Calculated Young's modulus and elastic constant C44 for crystals that contain europium

The table lists the Young's modulus and elastic constant C44 of 12 crystals that contain europium, calculated with MACE-MPA-0 in MACE 0.3.16.

```
crystal,structure,Young's modulus (GPa),C44 (GPa)
CaEuTi2O6,P4/mmm,258.2,97
EuTi2PbO6,P4/mmm,245.2,97
Eu2TiSnO6,P4/mmm,229.9,84
Eu3CoO4,Pm-3m,154.1,53
EuO,rock salt,153.5,60
Eu3CdO4,Pm-3m,140.3,51
BaEu3O4,Pm-3m,126.6,51
EuS,rock salt,90.4,28
SrEuTeSe,R3m,62.6,32
EuPdSb,P6_3/mmc,57.2,26
EuCd2SbAs,P-3m1,44.6,13
EuAl2GaAs,P3m1,37.3,13
```

Crystals with a higher elastic constant C44 mostly have a higher Young's modulus. Compare EuO and Eu3CoO4: the elastic constant C44 is 60 GPa against 53 GPa, the Young's modulus 153.5 GPa against 154.1 GPa, so EuO combines a higher elastic constant C44 with a Young's modulus that is lower.